### Calculated mean nearest-neighbour distance and minimum direct gap of crystals that contain sodium

With PBEsol in VASP, the mean nearest-neighbour distance and minimum direct gap were calculated for 7 crystals that contain sodium, and the table collects the results.

```
crystal     structure  mean nearest-neighbour distance (Å)  minimum direct gap (eV)
Na3Sb           Fm-3m                                3.224                     0.49
Na2SnAs2         Ibam                                2.735                     0.75
Na4Mn4As3P       P4mm                                2.629                     0.29
Na7LiO4          C2/m                                2.148                     1.31
KNaTiO3          C2/c                                2.067                     3.68
Na2AlGaO4          Pc                                1.922                     3.43
NaBH4            Cmcm                                1.398                     6.36
```

- In the table, the largest minimum direct gap belongs to NaBH4 (6.36 eV) and the smallest minimum direct gap to Na4Mn4As3P (0.29 eV).
- On the whole, the mean nearest-neighbour distance falls as the minimum direct gap rises, though not in every case.
- A counterexample is Na3Sb, whose minimum direct gap of 0.49 eV is larger than the 0.29 eV of Na4Mn4As3P, while its mean nearest-neighbour distance, 3.224 Å, is larger than the 2.629 Å found for Na4Mn4As3P.